For 9 manganese-doped crystals, we worked out the change in volume per atom and distance to the site's neighbours. The method was SevenNet-0, and the program was SevenNet. The table shows the values.

| crystal | crystal structure | defect | change in volume (%) | mean distance to neighbours (Å) |
|---|---|---|---|---|
| MoSi2 | Fmmm | Mn-doped, +0.75% biaxial strain in the (110) plane, cell of 27 atoms | -1.05 | 2.5454 |
| GaMo4S8 | F-43m | Mn-doped, cell of 26 atoms | -1.19 | 2.5605 |
| Ni | fcc | Mn-doped, cell of 27 atoms | 0.36 | 2.4715 |
| BaTi2As2O | P4/mmm | Mn-doped, cell of 24 atoms | 0.31 | 2.2420 |
| ZnSe | wurtzite | Mn-doped, cell of 36 atoms | 0.33 | 2.5258 |
| Hf3InN4 | Pm-3m | Mn-doped, cell of 32 atoms | -1.37 | 2.2398 |
| CrW2MoN4 | P-3m1 | Mn-doped, cell of 32 atoms | -1.05 | 2.2523 |
| Al | hcp | Mn-doped, cell of 48 atoms | -0.93 | 2.7774 |
| TiVO3 | R3c | Mn-doped, cell of 40 atoms | 0.42 | 2.1953 |

The largest change in volume per atom belongs to Mn-doped TiVO3, with 0.42 %. The smallest change in volume per atom belongs to Mn-doped Hf3InN4, with -1.37 %. Looking at the distance to the site's neighbours and the change in volume per atom together, we find no clear relation between them. 3 crystals in the table contain molybdenum. Their mean change in volume per atom is -1.10 %. The other crystals have a mean change in volume per atom of -0.15 %.